## Results for crystals of space group Amm2: density, transverse speed of sound, bulk modulus and shear modulus

Below are 8 crystals of space group Amm2 with their density, transverse speed of sound, bulk modulus and shear modulus. All values were calculated with PET-MAD-S 1.6 in UPET 0.3.1.

| crystal | density (g/cm³) | transverse speed of sound (km/s) | bulk modulus (GPa) | shear modulus (GPa) |
|---|---|---|---|---|
| Ca2InAg | 4.408 | 2.1 | 33 | 19 |
| Zn4TeS3 | 4.634 | 2.6 | 66 | 30 |
| LiAg3Pd2H4 | 8.136 | 1.4 | 73 | 16 |
| GeSn4C3 | 6.406 | 2.7 | 94 | 46 |
| AlB3SbP3 | 3.751 | 4.5 | 118 | 78 |
| TaWMoAs3 | 11.447 | 3.1 | 179 | 109 |
| IrMoO5 | 6.755 | 3.5 | 205 | 83 |
| IrWO5 | 8.322 | 3.2 | 209 | 87 |

- TaWMoAs3 has the highest shear modulus in the table, at 109 GPa, and LiAg3Pd2H4 the lowest, at 16 GPa.
- The table suggests that the shear modulus tends to be higher in crystals whose bulk modulus is higher, at least as a rule.
- The trend breaks down for LiAg3Pd2H4 and Ca2InAg. Although LiAg3Pd2H4 has the higher bulk modulus of the two (73 GPa and 33 GPa), its shear modulus is lower than that of Ca2InAg (16 GPa and 19 GPa).